### Table of density, formation energy and volume per atom for crystals of space group R3m

For 17 crystals of space group R3m the calculated density, formation energy and volume per atom are given below. The calculations used PET-MAD-S 1.6 and were run in UPET. Unlike the other columns, the mean atomic mass is taken from the formula rather than calculated.

```
crystal      mean atomic mass (u)  density (g/cm³)  formation energy (eV/atom)  volume per atom (Å³)
ZrSi4GeN8                      28             4.85                       −0.86                  9.49
Zr2Si3GeN8                     32             5.15                       −0.92                 10.40
Ge2SiN4                        33             5.85                       −0.39                  9.30
Y3Sc4N7                        39             5.07                       −2.07                 12.73
ZnAlInS4                       48             3.89                       −0.96                 20.43
Mg2AsBr                        51             2.94                       −0.95                 28.72
Zn5SeS4                        53             4.39                       −0.99                 20.21
Zr4SeS7                        56             3.81                       −1.79                 24.30
Si6SnPb                        62             4.28                        0.22                 23.97
BaSnNCl                        76             5.00                       −0.95                 25.38
Al2InBSb4                      83             4.97                        0.06                 27.87
Cd3PbS4                        84             5.08                       −0.72                 27.50
In5SbAsP3                      86             5.14                       −0.32                 27.92
SrAg4TeC                       94             7.47                        0.20                 20.91
AgBiSe2                       119             6.32                       −0.17                 31.19
AgTe3                         123             7.20                        0.10                 28.28
Ge2BiSb3Te8                   124             6.81                        0.03                 30.32
```

- The volume per atom is largest for AgBiSe2, with 31.19 Å³, and smallest for Ge2SiN4, with 9.30 Å³.
- Broadly, a larger volume per atom comes with a higher mean atomic mass in this table, although the pattern is not strict.
- Compare Mg2AsBr and SrAg4TeC: volume per atom 28.72 Å³ and 20.91 Å³, mean atomic mass 51 u and 94 u. Here the crystal with the larger volume per atom has the lower mean atomic mass, against the trend.
- Among the 5 crystals that contain nitrogen, the mean volume per atom is 13.46 Å³, compared with 25.97 Å³ for the remaining ones.
- Al2InBSb4 and AgTe3 are almost equal in volume per atom, at 27.87 Å³ and 28.28 Å³, but clearly apart in mean atomic mass, at 83 u and 123 u.